The table covers 6 crystals with the rock-salt structure that contain oxygen. Each row gives the entropy at 298 K, band gap, linear thermal expansion coefficient at 300 K and heat capacity at 300 K as calculated with LDA in Quantum ESPRESSO 7.5.

| crystal | entropy at 298 K (J/(K·mol of atoms)) | band gap (eV) | linear thermal expansion at 300 K (×10⁻⁶/K) | isobaric heat capacity at 300 K (J/(K·mol of atoms)) |
|---|---|---|---|---|
| MgO | 13.2 | 5.0 | 10 | 19 |
| CaO | 19.2 | 3.5 | 11 | 21 |
| ZnO | 23.2 | 1.1 | 13 | 22 |
| SrO | 26.6 | 3.1 | 11 | 23 |
| CdO | 27.9 | 0.0 | 12 | 23 |
| BaO | 35.1 | 1.8 | 13 | 24 |

There is a tendency for the band gap to be smaller where the linear thermal expansion coefficient at 300 K is larger. Compare BaO with CdO: at 13 ×10⁻⁶/K against 12 ×10⁻⁶/K, the linear thermal expansion coefficient at 300 K of BaO is larger, while its band gap of 1.8 eV is larger than the 0.0 eV of CdO. Measured band gaps are usually larger than those calculated with LDA.